Comparing volume per atom and density across crystals of space group P4_2/mnm

For 9 crystals of space group P4_2/mnm, we compute the volume per atom and density with HSE06, using VASP, and collect the results in the table below. We obtain the mean atomic mass from the formula, not from the calculations.

| crystal | mean atomic mass (u) | volume per atom (Å³) | density (g/cm³) |
|---|---|---|---|
| In3Os | 134 | 22.6 | 9.825 |
| Ta2ZnO6 | 58 | 11.5 | 8.383 |
| CdS | 72 | 26.9 | 4.468 |
| ZnS | 49 | 20.9 | 3.863 |
| MgTe | 76 | 35.2 | 3.586 |
| MgSe | 52 | 27.4 | 3.131 |
| NaO | 19 | 15.2 | 2.125 |
| MgC2 | 16 | 12.7 | 2.107 |
| CaC2 | 21 | 17.3 | 2.048 |

As a rule, the table shows a higher density for crystals whose mean atomic mass is higher. The trend breaks for MgTe and Ta2ZnO6. Although the mean atomic mass of MgTe is higher (76 u, compared with 58 u for Ta2ZnO6), the density of MgTe is lower (3.586 g/cm³, compared with 8.383 g/cm³). The atoms of MgTe are heavier, yet MgTe is less dense than Ta2ZnO6. The reason is that they take up more room, 35.2 Å³ per atom against 11.5 Å³. Since density is the mean atomic mass divided by the volume per atom, the extra volume outweighs the extra mass.